For this exercise we take 12 films with (010) faces and tabulate their electron affinity, ionisation energy and minimum direct gap. Every value was calculated with LDA, using SIESTA 5.4.2. It should be borne in mind that the atomic positions and cell shapes come from a prior relaxation with PBE.

| crystal | crystal structure | film | electron affinity (eV) | ionisation energy (eV) | minimum direct gap (eV) |
|---|---|---|---|---|---|
| SrMgF4(010) | Cmc2_1 | 7.4 Å | 1.9 | 8.1 | 6.25 |
| ZrO2(010) | Pca2_1 | 15.3 Å | 4.0 | 7.1 | 3.24 |
| TaNbO5(010) | P2_1/m | 9.6 Å | 4.5 | 6.3 | 1.93 |
| Zn4SeS3(010) | Cm | 7.8 Å | 3.8 | 6.3 | 2.42 |
| Mg4Te3Se(010) | Cm | 6.8 Å | 3.4 | 5.9 | 2.61 |
| Ta2O5(010) | Pmmn | 19.7 Å | 4.9 | 5.8 | 1.80 |
| Ga2Se3(010) | Cc | 18.0 Å | 4.5 | 5.6 | 1.05 |
| Al2GaInN4(010) | Cm | 4.9 Å | 4.6 | 5.5 | 0.95 |
| K2TaAgS4(010) | Fddd | 6.8 Å | 2.7 | 5.1 | 2.35 |
| Ga3SbAs2(010) | Imm2 | 18.8 Å | 4.4 | 4.7 | 0.30 |
| GeSn(010) | P2_1/m | 6.6 Å, H-capped | 3.9 | 4.7 | 0.95 |
| Cs3ClO(010) | Pnma | 6.7 Å | 0.4 | 1.7 | 1.35 |

- Of all the crystals listed, SrMgF4(010) has the highest ionisation energy (8.1 eV) and Cs3ClO(010) the lowest (1.7 eV).
- The ionisation energy and the minimum direct gap broadly rise together: the crystals with a higher ionisation energy are, for the most part, those with a larger minimum direct gap.
- Compare Al2GaInN4(010) with Cs3ClO(010). The ionisation energy of Al2GaInN4(010) is higher (5.5 eV against 1.7 eV), while its minimum direct gap is smaller (0.95 eV against 1.35 eV).